**Table of surface energy and mean nearest-neighbour distance for films with (111) faces**

For 8 films with (111) faces, the table gives the surface energy and mean nearest-neighbour distance as calculated in MACE at the MACE-MPA-0 level.

```json
[
  {"crystal": "Fe(111)", "crystal structure": "bcc", "film": "8.2 Å", "surface energy (J/m²)": 2.7, "mean nearest-neighbour distance (Å)": 2.42},
  {"crystal": "Co(111)", "crystal structure": "Fd-3m", "film": "13.2 Å", "surface energy (J/m²)": 2.4, "mean nearest-neighbour distance (Å)": 2.39},
  {"crystal": "LiAl3(111)", "crystal structure": "Cu3Au type", "film": "9.3 Å", "surface energy (J/m²)": 0.6, "mean nearest-neighbour distance (Å)": 2.80},
  {"crystal": "Mg2Sc6O(111)", "crystal structure": "Fm-3m", "film": "20.8 Å", "surface energy (J/m²)": 1.2, "mean nearest-neighbour distance (Å)": 2.45},
  {"crystal": "Th3Y(111)", "crystal structure": "Cu3Au type", "film": "5.7 Å", "surface energy (J/m²)": 0.9, "mean nearest-neighbour distance (Å)": 3.45},
  {"crystal": "NbRu3(111)", "crystal structure": "Cu3Au type", "film": "9.0 Å", "surface energy (J/m²)": 2.2, "mean nearest-neighbour distance (Å)": 2.67},
  {"crystal": "MnPt3(111)", "crystal structure": "Cu3Au type", "film": "11.2 Å", "surface energy (J/m²)": 1.7, "mean nearest-neighbour distance (Å)": 2.76},
  {"crystal": "La3Ga(111)", "crystal structure": "Cu3Au type", "film": "5.7 Å", "surface energy (J/m²)": 0.6, "mean nearest-neighbour distance (Å)": 3.12}
]
```

Fe(111) and Mg2Sc6O(111) share almost the same mean nearest-neighbour distance (2.42 Å and 2.45 Å). The surface energy still differs clearly, 2.7 J/m² for Fe(111) against 1.2 J/m² for Mg2Sc6O(111). There is a tendency for the surface energy to be lower when the mean nearest-neighbour distance is larger. Th3Y(111) and LiAl3(111) go against this tendency. Th3Y(111) has the larger mean nearest-neighbour distance (3.45 Å against 2.80 Å), yet its surface energy is higher: 0.9 J/m² against 0.6 J/m².